Here are 17 crystals of space group R-3 that contain oxygen with their effective hole mass and density. Every value comes from a PBE calculation run in Quantum ESPRESSO.

| crystal | hole mass (mₑ) | density (g/cm³) |
|---|---|---|
| TaNbH2O6 | 0.777 | 6.80 |
| LiTaO3 | 1.783 | 6.79 |
| La2TiPbO6 | 0.875 | 6.79 |
| GaInO3 | 1.814 | 6.69 |
| Ba6Na2BiSbO12 | 2.481 | 5.99 |
| Sr2LaRuO6 | 3.701 | 5.62 |
| ScInO3 | 1.894 | 5.50 |
| Ti3SnO8 | 0.778 | 5.30 |
| AlGaO3 | 1.713 | 5.10 |
| Li2NbAsO6 | 2.267 | 4.65 |
| TiMnO3 | 2.695 | 4.56 |
| Ca2LaFeO6 | 4.150 | 4.56 |
| Na2Ca6BiSbO12 | 2.513 | 4.39 |
| CaZnC2O6 | 2.344 | 3.36 |
| Li2MgSi2O6 | 2.778 | 2.71 |
| Li2MgC2O6 | 4.768 | 2.45 |
| CaLi2Si2O6 | 3.768 | 2.31 |

Crystals with a higher density tend to have a smaller effective hole mass, though not in every case. Sr2LaRuO6 and CaZnC2O6 go against this trend. Sr2LaRuO6 has the higher density (5.62 g/cm³ against 3.36 g/cm³), yet its effective hole mass is larger, at 3.701 mₑ against 2.344 mₑ. Although the density of Li2NbAsO6 (4.65 g/cm³) is close to that of Ca2LaFeO6 (4.56 g/cm³), the two differ clearly in effective hole mass: 2.267 mₑ for Li2NbAsO6, 4.150 mₑ for Ca2LaFeO6. Among the 4 crystals that contain calcium, the mean density is 3.65 g/cm³. The remaining crystals average 5.30 g/cm³. Of all the crystals here, TaNbH2O6 has the highest density (6.80 g/cm³) and CaLi2Si2O6 the lowest (2.31 g/cm³).

Measured volumes are usually slightly smaller than those from PBE, so the densities from PBE are usually slightly too low.